Crystals of space group Ima2 that contain oxygen: volume per atom, maximum atomic spin moment and formation energy

For 9 crystals of space group Ima2 that contain oxygen, I ran PBE+U calculations in VASP 6.6.1 and collected the volume per atom, maximum atomic spin moment and formation energy in the table below. The mean atomic mass follows from the formula alone and was not computed.

\begin{tabular}{lrrrr}
\hline
crystal & volume per atom (Å³) & max. spin moment of an atom (μB) & formation energy (eV/atom) & mean atomic mass (u) \\
\hline
Mg2MnGaO5 & 10.8 & 3.9 & -2.35 & 28 \\
NbVCd2O7 & 12.7 & 0.0 & -2.24 & 44 \\
Nb2CdFeO7 & 13.3 & 3.8 & -2.43 & 42 \\
Ta2Ni2O7 & 13.4 & 1.8 & -2.44 & 54 \\
Sr2AlFeO5 & 13.5 & 4.2 & -2.90 & 38 \\
Zr2Mn2O7 & 13.9 & 4.6 & -2.70 & 37 \\
NbVSeO6 & 14.4 & 1.0 & -2.17 & 35 \\
Sr2CrInO5 & 14.6 & 2.9 & -2.60 & 47 \\
Ba2MnInO5 & 16.1 & 3.9 & -2.47 & 58 \\
\hline
\end{tabular}

The formation energy and the maximum atomic spin moment tend to move in opposite directions in this table. The trend breaks for Mg2MnGaO5 and Sr2CrInO5. Although Mg2MnGaO5 has the higher formation energy of the two (-2.35 eV/atom and -2.60 eV/atom), its maximum atomic spin moment is larger, at 3.9 μB against 2.9 μB. The 3 crystals that contain niobium have a mean formation energy of -2.28 eV/atom, against -2.58 eV/atom for the rest.